The values in the table are not measured but calculated: density of states near the Fermi level and change in volume per atom for 12 point defects in crystals that contain zirconium, obtained with PBEsol in the unnamed code.

```
crystal    crystal structure                      defect  DOS within 0.4 eV of the Fermi level (states/eV per atom)  change in volume (%)
ZrB2                  P6/mmm  Nb-doped, cell of 24 atoms                                                        0.1                 −1.38
Zr2NbC2N               P-3m1  Mo-doped, cell of 24 atoms                                                        0.3                 −0.73
Zr3HfCN3                Amm2  Pb-doped, cell of 32 atoms                                                        0.3                  2.69
ZrTa2C3                P-3m1  Ti-doped, cell of 24 atoms                                                        0.3                 −1.70
Zr2Hf3N5                R-3m   O-doped, cell of 30 atoms                                                        0.3                  0.10
ZrHfCO                   R3m   F-doped, cell of 28 atoms                                                        0.3                  1.02
ZrPtSi2               Pmn2_1  Zn-doped, cell of 32 atoms                                                        0.3                  0.03
Zr2HfTiN4               P2/m                       25% S                                                        0.4                 13.02
Zr3C2                   R-3c                     6.25% N                                                        0.6                 −0.40
ZrHfSn                 P-62m  Ti-doped, cell of 27 atoms                                                        0.6                 −0.82
ZrHf5                  P-6m2   W-doped, cell of 24 atoms                                                        1.0                 −1.45
Zr4Hf                  P-6m2                       25% Y                                                        1.1                  1.62
```

If we sort the crystals by density of states near the Fermi level, the change in volume per atom goes up and down without a clear pattern. Of the crystals in the table, Zr2HfTiN4 with 25% S has the largest change in volume per atom, 13.02 %, and Ti-doped ZrTa2C3 the smallest, −1.70 %. Of the crystals in the table, 4 contain nitrogen. Their mean change in volume per atom is 3.77 %, compared with −0.38 % for all the others.